The table lists 15 crystals of space group R-3m together with their elastic constant C33, elastic constant C13, Young's modulus and elastic constant C44. All values were calculated with PBE+D3(BJ) in the unnamed code.

| crystal | C33 (GPa) | C13 (GPa) | Young's modulus (GPa) | C44 (GPa) |
|---|---|---|---|---|
| GaS | 39.1 | 10 | 53.26 | 10.49 |
| AlP | 181.8 | 38 | 109.80 | 34.35 |
| Sb2Se3 | 47.0 | 25 | 64.67 | 29.93 |
| CdPbI4 | 20.8 | 9 | 18.72 | 5.62 |
| In2Se3 | 41.2 | 22 | 53.91 | 15.44 |
| Nb2Mo2O11 | 34.3 | 26 | 68.87 | 20.97 |
| NaAsSe2 | 69.1 | 28 | 74.01 | 30.54 |
| Bi2Te2O | 44.0 | 24 | 48.94 | 20.82 |
| V2Mo2O11 | 47.2 | 27 | 80.11 | 23.06 |
| Bi2Te2S | 43.8 | 25 | 57.24 | 27.19 |
| ZnCl2 | 23.4 | 8 | 30.11 | 4.85 |
| MgCl2 | 22.4 | 7 | 31.30 | 4.84 |
| Sb2Te3 | 53.2 | 28 | 65.08 | 38.85 |
| InP | 140.1 | 27 | 77.33 | 24.84 |
| MnPbI4 | 23.0 | 8 | 21.45 | 6.30 |

The Young's modulus ranges from 18.72 GPa for CdPbI4 to 109.80 GPa for AlP. So AlP has the highest value, and CdPbI4 has the lowest. There is a general trend between the Young's modulus and the elastic constant C13. It is not strict, but a higher Young's modulus mostly means a higher elastic constant C13. An example against the trend is MgCl2 compared with CdPbI4. With 31.30 GPa against 18.72 GPa, MgCl2 has the higher Young's modulus. Its elastic constant C13, however, is lower: 7 GPa against 9 GPa. Likewise, V2Mo2O11 does not follow the tendency when set beside NaAsSe2. Its Young's modulus of 80.11 GPa is higher than the 74.01 GPa of NaAsSe2. Its elastic constant C13 of 27 GPa is nevertheless lower than the 28 GPa of NaAsSe2.